The table holds calculated change in volume per atom, distance to the site's neighbours and substitution energy for 10 point defects in crystals that contain boron. All runs used PET-OMAD-S in UPET 0.3.1.

```
crystal    crystal structure                                                               defect  change in volume (%)  mean distance to neighbours (Å)  substitution energy (eV)
AlBAs2                   R3m                                           Ge-doped, cell of 28 atoms                  3.75                           2.5002                     -0.61
Al4B3As6N                 Cm                                           In-doped, cell of 42 atoms                  3.61                           2.5759                     -0.60
BaLaCuBO5               P4bm                                           In-doped, cell of 36 atoms                  2.74                           2.0864                     -1.24
Al3BAs2P2               P3m1                                           Si-doped, cell of 32 atoms                  2.29                           2.2446                     -1.02
BP                      Imm2  Ge-doped, −1.2% biaxial strain in the (110) plane, cell of 32 atoms                  0.42                           2.0316                      1.84
NbMoB4                P6/mmm                                           Ta-doped, cell of 24 atoms                 -0.08                           2.4139                      0.14
TaGe2B                  P3m1                                           Ga-doped, cell of 36 atoms                 -0.12                           2.1954                     -0.04
Ga2BP3                    Pm                                           Zn-doped, cell of 24 atoms                 -0.59                           2.2705                      0.66
AlB4Sb5                  R3m                                            S-doped, cell of 30 atoms                 -1.36                           2.2261                      0.67
ZrB2                  P6/mmm                                            W-doped, cell of 24 atoms                 -2.35                           2.4773                      2.38
```

- The substitution energy is highest for W-doped ZrB2 and lowest for In-doped BaLaCuBO5, at 2.38 eV and -1.24 eV respectively.
- I see a tendency for a larger change in volume per atom to go with a lower substitution energy. It is not without exceptions.
- Compare Ge-doped AlBAs2 with In-doped BaLaCuBO5: Ge-doped AlBAs2 has the larger change in volume per atom (3.75 % versus 2.74 %), but a substitution energy (-0.61 eV) that is higher than that of In-doped BaLaCuBO5 (-1.24 eV).
- Likewise, In-doped Al4B3As6N and Si-doped Al3BAs2P2 do not follow the pattern. The larger change in volume per atom belongs to In-doped Al4B3As6N (3.61 % vs. 2.29 % for Si-doped Al3BAs2P2), while the substitution energy of In-doped Al4B3As6N, -0.60 eV, is higher than that of Si-doped Al3BAs2P2, -1.02 eV.
- The 3 crystals that contain arsenic have a mean substitution energy of -0.74 eV. The others average 0.63 eV.

All defects are neutral. Their energies refer to atoms exchanged with the pure elements.